# Crystals of space group Immm that contain germanium: formation energies

For this part of the report we calculated the formation energies of 9 crystals of space group Immm that contain germanium using PBEsol in GPAW, and the results are collected in the table. The mean atomic mass column is simply worked out from each formula.

```
crystal      mean atomic mass (u)  formation energy (eV/atom)
Hf2GeO6                      58.4                     -2.6548
Ge2SnS3                      60.0                     -0.3339
Mg6SiGe2                     35.5                     -0.2377
Zr2ZnNiGe2                   75.3                     -0.7390
Ca2Hf2GeCl5                  68.7                     -1.5646
Ge5Se3S2                     66.4                     -0.2611
Ge2SnSe3                     83.5                     -0.3000
Ge2SnTe3                    107.8                     -0.1440
TiTaGe2                      93.5                     -0.3641
```

Ge2SnTe3 comes out with the highest formation energy in the table, -0.1440 eV/atom, while Hf2GeO6 has the lowest, -2.6548 eV/atom. We looked for a link between the mean atomic mass and the formation energy, but in this table there is no clear one. The formation energy rises steadily along Ge2SnS3 -0.3339 eV/atom, Ge2SnSe3 -0.3000 eV/atom, Ge2SnTe3 -0.1440 eV/atom, where one element moves down its group of the periodic table.